**Table of maximum zone-centre phonon frequency without LO shift and Poisson's ratio: crystals that contain nickel**

Values: maximum zone-centre phonon frequency without LO shift and Poisson's ratio of 11 crystals that contain nickel, obtained from MACE-MPA-0 calculations run in MACE.

```
crystal      structure  max. phonon at Γ, no LO shift (cm⁻¹)  Poisson's ratio
Al5CoNi             Cm                                   383            0.375
Ni2AgAu           P2/m                                   226            0.339
AlNiCu2           P3m1                                   315            0.329
NiPd3Si2Ge2         Pm                                   338            0.320
CoNiSiGe        Pmc2_1                                   340            0.318
Zn2Ni5Cu        I4/mmm                                   265            0.317
NbNi3         P6_3/mmc                                   252            0.314
CoNi2Cu2        I4/mmm                                   256            0.306
Co3NiCu2            Cm                                   271            0.293
Li2NiAuO4        I-4m2                                   545            0.272
MnFe2Ni5          Cmmm                                   280            0.271
```

Li2NiAuO4 has the highest maximum zone-centre phonon frequency without LO shift in the table, 545 cm⁻¹, and Ni2AgAu the lowest, 226 cm⁻¹. Sorting by Poisson's ratio gives no clear order in maximum zone-centre phonon frequency without LO shift. Li2NiAuO4 and MnFe2Ni5 almost match in Poisson's ratio (0.272 against 0.271). Their maximum zone-centre phonon frequencies without LO shift, 545 cm⁻¹ and 280 cm⁻¹, do not.